For each of 15 crystals of three elements, the workflow calculated the bulk modulus and maximum zone-centre phonon frequency without LO shift with PBEsol, using the unnamed plane-wave code. The results are collected in the following table.

| crystal | structure | bulk modulus (GPa) | max. phonon at Γ, no LO shift (cm⁻¹) |
|---|---|---|---|
| Al3CoRh | P3m1 | 152.78 | 384.1 |
| ZrTiN | Cmmm | 200.78 | 595.1 |
| GaAlN2 | R3m | 153.15 | 705.1 |
| Ba4CaO5 | I4/m | 77.65 | 326.2 |
| TaPtMo2 | P4_2/mmc | 271.63 | 269.5 |
| TiVC | R3m | 183.06 | 702.0 |
| GaRh5P | P4/mmm | 245.53 | 361.1 |
| Mg2Ni3B | R-3m | 152.73 | 419.6 |
| TiVGe2 | Imm2 | 142.78 | 338.8 |
| TaW2N3 | P-62m | 390.90 | 590.7 |
| Mn3ZnGe2 | P6/mmm | 97.03 | 335.6 |
| NbAsO4 | P-1 | 42.81 | 904.5 |
| MgZnO2 | Cm | 131.03 | 539.9 |
| Nb2Co3Mo | R-3m | 251.75 | 343.6 |
| Cs2PdC2 | P-3m1 | 32.91 | 1826.0 |

Of the crystals in the table, Cs2PdC2 has the highest maximum zone-centre phonon frequency without LO shift, at 1826.0 cm⁻¹, and TaPtMo2 the lowest maximum zone-centre phonon frequency without LO shift, at 269.5 cm⁻¹. No clear connection between the bulk modulus and the maximum zone-centre phonon frequency without LO shift can be seen in these results.